Listed below are the bulk modulus, density and longitudinal speed of sound of 15 crystals that contain selenium. All values were calculated with PET-OMat-S in UPET 0.3.1.

| crystal | bulk modulus (GPa) | density (g/cm³) | longitudinal speed of sound (km/s) |
|---|---|---|---|
| MnNiTeSe (P3m1) | 77 | 7.1 | 3.80 |
| Al2CdSe4 (spinel) | 64 | 4.9 | 4.50 |
| InCuSe2 (C2/m) | 56 | 6.5 | 3.54 |
| Mg2GaCuSe4 (I-42m) | 52 | 4.2 | 4.37 |
| Cd6SeS5 (Cm) | 51 | 4.7 | 3.96 |
| Mn3SeS2 (I-4m2) | 51 | 3.6 | 4.60 |
| Mg3ZnSe3S (R3m) | 49 | 3.4 | 4.71 |
| Pb7Se3S4 (R3m) | 48 | 7.6 | 3.25 |
| Pb4TeSeS2 (P2/m) | 47 | 7.7 | 3.18 |
| Cd7HgSe8 (P3m1) | 44 | 5.6 | 3.42 |
| CdHgTeSe (I-4m2) | 38 | 6.4 | 2.95 |
| NaBiSe2 (Fd-3m) | 36 | 5.9 | 3.31 |
| PtSnSe4 (Imma) | 35 | 6.6 | 3.19 |
| LiTl2Bi3Se6 (C2/m) | 34 | 7.3 | 2.75 |
| Ge6Te5Se (Cm) | 29 | 5.8 | 3.08 |

As a tendency, a lower density is found together with a higher longitudinal speed of sound. Compared with Ge6Te5Se, MnNiTeSe has the higher longitudinal speed of sound (3.80 km/s against 3.08 km/s), yet its density is higher, at 7.1 g/cm³ against 5.8 g/cm³. The 4 crystals that contain tellurium have a mean density of 6.8 g/cm³, the others one of 5.5 g/cm³.